### Table of density and volume per atom for crystals that contain indium

This table gives the density and volume per atom of 11 crystals that contain indium. The values are results of calculations with LDA in VASP 6.6.1.

| crystal | structure | density (g/cm³) | volume per atom (Å³) |
|---|---|---|---|
| Na3In | Fm-3m | 2.8 | 26.89 |
| InTe | rock salt | 7.1 | 28.40 |
| InSb | zinc blende | 5.8 | 33.61 |
| LaInPt | P-62m | 11.0 | 22.63 |
| In2Ni3S2 | R-3m | 7.4 | 15.13 |
| YIn | CsCl type | 6.8 | 24.78 |
| In2Se3 | C2/m | 6.3 | 24.40 |
| InAs | wurtzite | 5.7 | 27.41 |
| InW2O6 | Fm-3m | 8.3 | 12.79 |
| In2O3 | Ia-3 | 7.2 | 12.77 |
| In2SbAs | R3m | 5.8 | 30.37 |

The volume per atom reaches its maximum for InSb and its minimum for In2O3. The two values are 33.61 Å³ and 12.77 Å³. The volume per atom and the density tend to move in opposite directions. Where the volume per atom is larger, the density is mostly lower.

Compare LaInPt and In2O3. The volume per atom of LaInPt is larger, at 22.63 Å³ against 12.77 Å³. Yet its density is higher: 11.0 g/cm³ against 7.2 g/cm³. Why is LaInPt denser than In2O3, when its volume per atom is larger? The answer lies in the mean atomic mass, 150 u for LaInPt and 56 u for In2O3. Density is this mass divided by the volume per atom.